# Crystals that contain germanium compared by c-axis product of resistivity and mean free path and volume per atom

With PBEsol in VASP 6.6.1, we calculate the c-axis product of resistivity and mean free path and volume per atom of 10 crystals that contain germanium and list them below. The formula gives the mean atomic mass directly, independent of the calculations.

```
crystal            c-axis product of resistivity and mean free path (×10⁻¹⁶ Ω m²)  mean atomic mass (u)  volume per atom (Å³)
SrAl2Ge2 (P-3m1)                                                           181.22                  57.4                 22.69
Sc2GeSe (R-3m)                                                              40.82                  60.4                 20.10
SrZnCuGe2 (I-4m2)                                                           21.81                  72.4                 18.73
CoNi3SiGe (P3m1)                                                            20.31                  56.0                 10.92
LaRhGe3 (I4mm)                                                              18.73                  91.9                 19.39
Ta2Ge (CdI2 type)                                                           18.58                 144.8                 17.73
TaVGe (P3m1)                                                                15.43                 101.5                 16.05
YCo2Ge2 (I4/mmm)                                                            10.07                  70.4                 15.25
LaCo2Ge2 (I4/mmm)                                                            8.80                  80.4                 16.54
LiZnGe (P6_3mc)                                                              6.37                  48.3                 15.83
```

Where the c-axis product of resistivity and mean free path is larger, the volume per atom tends to be larger too. The tendency fails for CoNi3SiGe against LaCo2Ge2: the c-axis product of resistivity and mean free path of CoNi3SiGe is larger (20.31 ×10⁻¹⁶ Ω m² versus 8.80 ×10⁻¹⁶ Ω m²), and still its volume per atom is smaller (10.92 Å³ versus 16.54 Å³). Of all entries, SrAl2Ge2 shows the largest c-axis product of resistivity and mean free path (181.22 ×10⁻¹⁶ Ω m²), while LiZnGe shows the smallest c-axis product of resistivity and mean free path (6.37 ×10⁻¹⁶ Ω m²).